Table of extinction coefficient at 589 nm, density, reflectance at 589 nm and volume per atom for crystals of three elements

For 6 crystals of three elements I computed the extinction coefficient at 589 nm, density, reflectance at 589 nm and volume per atom using rMS-RPBEl as implemented in VASP. The values are collected below.

```
crystal	structure	extinction coefficient at 589 nm	density (g/cm³)	reflectance at 589 nm (%)	volume per atom (Å³)
NbCo2Ag	Pm-3m	3.92	9.583	60	13.804
SiSnAs2	I-42d	3.64	5.105	58	24.124
NbCo2Ag	Heusler	3.28	9.834	55	13.452
FeRuSi4	P4/mmm	1.81	5.582	43	13.349
FeRuSi4	Pmma	1.69	5.597	42	13.314
CdSiAs2	I-42d	0.93	4.944	43	24.381
```

- The highest extinction coefficient at 589 nm here belongs to NbCo2Ag (Pm-3m), at 3.92. At the other end is CdSiAs2, with 0.93.
- I see the reflectance at 589 nm and the extinction coefficient at 589 nm rising together in most cases: a crystal with a higher reflectance at 589 nm usually has a higher extinction coefficient at 589 nm.
- Compare CdSiAs2 with FeRuSi4 (Pmma): the first has the higher reflectance at 589 nm (43 % against 42 %) and still the lower extinction coefficient at 589 nm (0.93 against 1.69).